The table lists the minimum direct gap, ionisation energy and electron affinity of 10 films with (001) faces. All values were calculated with PBEsol in CP2K 2026.2. r2SCAN was used for the preceding structure relaxation.

```
crystal       crystal structure              film  minimum direct gap (eV)  ionisation energy (eV)  electron affinity (eV)
ScNbO4(001)                P2/c             5.1 Å                    2.775                   6.934                    4.16
HfO2(001)              P4_2/mnm             6.4 Å                    4.268                   6.437                    2.20
LuAgSe2(001)         P2_12_12_1             6.7 Å                    2.461                   6.185                    3.87
SrZrO3(001)                Pnma            11.5 Å                    3.764                   5.773                    2.01
MgHf2O5(001)               Cmcm            15.5 Å                    3.922                   5.447                    1.71
BaTeO3(001)              P2_1/m            20.3 Å                    2.699                   5.039                    2.43
OsS2(001)                  Pa-3             5.6 Å                    0.676                   4.724                    4.07
Si3Ge2(001)                C2/m  16.1 Å, H-capped                    0.948                   4.706                    3.81
SiGe2(001)                 C2/c   6.5 Å, H-capped                    1.117                   4.279                    3.16
BaCuO2(001)                Cmcm             8.0 Å                    0.733                   3.648                    2.92
```

The highest ionisation energy here is 6.934 eV, for ScNbO4(001). The lowest is 3.648 eV, for BaCuO2(001). Where the minimum direct gap is larger, the ionisation energy is mostly higher too.

MgHf2O5(001) has a larger minimum direct gap than ScNbO4(001), at 3.922 eV against 2.775 eV. Yet its ionisation energy is lower, at 5.447 eV against 6.934 eV. One more exception comes from SiGe2(001) and OsS2(001). Although the minimum direct gap of SiGe2(001) is larger at 1.117 eV, compared with 0.676 eV for OsS2(001), the ionisation energy of SiGe2(001) is lower at 4.279 eV, compared with 4.724 eV for OsS2(001).